The transverse speed of sound, formation energy, Young's modulus and elastic constant C11 given below for 13 crystals of three elements were obtained from PET-MAD-S 1.6 calculations performed with UPET.

```
crystal           transverse speed of sound (km/s)  formation energy (eV/atom)  Young's modulus (GPa)  C11 (GPa)
KLuF4 (R-3m)                                 2.419                      -3.972                   78.7      111.3
K2AlF5 (P4/mmm)                              2.944                      -3.546                   55.8       64.2
K6CdCl8 (Fm-3m)                              2.142                      -2.096                   25.2       39.5
Y4P2S3 (P-43m)                               1.972                      -1.619                   34.7       91.7
TiTa2N3 (I4/mmm)                             3.068                      -1.363                  297.4      413.5
Li4AgI5 (R-3m)                               1.766                      -1.280                   36.4       43.7
TiZnI6 (R-3)                                 1.547                      -0.843                   32.8       39.0
ScRuB (P-62m)                                3.793                      -0.648                  245.0      285.4
GaIn4As5 (I-4)                               2.252                      -0.387                   72.0       86.9
In2AsP (R3m)                                 2.264                      -0.372                   69.1      101.5
SrAgSi3 (I4mm)                               2.570                      -0.178                   81.7      100.5
NbWMo2 (Heusler)                             2.833                      -0.086                  244.7      318.3
Ag2AuSn (P-3m1)                              1.286                       0.091                   52.5      105.2
```

The Young's modulus ranges from 25.2 GPa for K6CdCl8 to 297.4 GPa for TiTa2N3. In most cases, a crystal whose Young's modulus is higher also has an elastic constant C11 that is higher. The trend does not hold for GaIn4As5 and Ag2AuSn. The Young's modulus is higher for GaIn4As5 (72.0 GPa) than for Ag2AuSn (52.5 GPa), but the elastic constant C11 of GaIn4As5, 86.9 GPa, is lower than the 105.2 GPa of Ag2AuSn. The same departure from the trend is seen for K2AlF5 and Y4P2S3: the Young's modulus is higher for K2AlF5 (55.8 GPa) than for Y4P2S3 (34.7 GPa), but the elastic constant C11 of K2AlF5 (64.2 GPa) is lower than that of Y4P2S3 (91.7 GPa).